The table summarizes PBE results from the unnamed code for the substitution energy, change in volume per atom and distance to the site's neighbours of 7 zinc-doped crystals.

```
crystal    crystal structure                      defect  substitution energy (eV)  change in volume (%)  mean distance to neighbours (Å)
SrMn2O4               I4_1/a  Zn-doped, cell of 28 atoms                      2.14                  0.35                             2.01
Li2MnCoP2              P-4m2  Zn-doped, cell of 48 atoms                      1.32                  0.69                             2.39
TiPt                    Pmma  Zn-doped, cell of 32 atoms                      1.32                 -0.02                             2.82
AlGaW2B2                Amm2  Zn-doped, cell of 30 atoms                      0.44                  0.03                             2.33
GaSb             zinc blende  Zn-doped, cell of 32 atoms                      0.27                 -0.72                             2.65
InAgSe2                I-42d  Zn-doped, cell of 32 atoms                     -0.23                 -0.06                             2.54
PdSi                    Pnma  Zn-doped, cell of 32 atoms                     -0.24                  0.02                             2.65
```

- Among these crystals, Zn-doped TiPt has the largest distance to the site's neighbours at 2.82 Å, while Zn-doped SrMn2O4 has the smallest at 2.01 Å.
- The change in volume per atom and the distance to the site's neighbours tend to run counter to each other, with a larger change in volume per atom generally accompanied by a smaller distance to the site's neighbours.
- Not every crystal follows this pattern. Compare Zn-doped TiPt and Zn-doped GaSb, whose change in volume per atom values are -0.02 % and -0.72 %, respectively. Although the change in volume per atom of Zn-doped TiPt is larger, its distance to the site's neighbours (2.82 Å) is larger than that of Zn-doped GaSb (2.65 Å).

The defects are neutral, and their energies refer to atoms exchanged with the pure elements.